This page collects 10 crystals of the CsCl type together with their lattice parameter a and density, which we calculated with PBE using VASP. The mean atomic mass is included for reference and is fixed by the formula, not by any calculation.

| crystal | a (Å) | density (g/cm³) | mean atomic mass (u) |
|---|---|---|---|
| CsI | 4.668 | 4.24 | 129.91 |
| BaY | 4.449 | 4.27 | 113.12 |
| NaSc | 3.823 | 2.02 | 33.97 |
| BaH | 3.613 | 4.87 | 69.17 |
| PTe | 3.483 | 6.23 | 79.29 |
| YRh | 3.432 | 7.88 | 95.91 |
| TlW | 3.365 | 16.91 | 194.11 |
| WTe | 3.338 | 13.91 | 155.72 |
| GaF | 3.164 | 4.65 | 44.36 |
| CuPd | 3.011 | 10.34 | 84.98 |

The largest lattice parameter a in the table belongs to CsI (4.668 Å), and the smallest to CuPd (3.011 Å). Sorting the table by lattice parameter a shows the density mostly falling, so crystals with a larger lattice parameter a usually have a lower density.

YRh and GaF break the pattern: YRh has the larger lattice parameter a of the two (3.432 Å versus 3.164 Å), and still its density (7.88 g/cm³) is higher than that of GaF (4.65 g/cm³). A further exception is found in TlW and CuPd, where TlW has the larger lattice parameter a of the two (3.365 Å versus 3.011 Å) while its density (16.91 g/cm³) is higher than that of CuPd (10.34 g/cm³).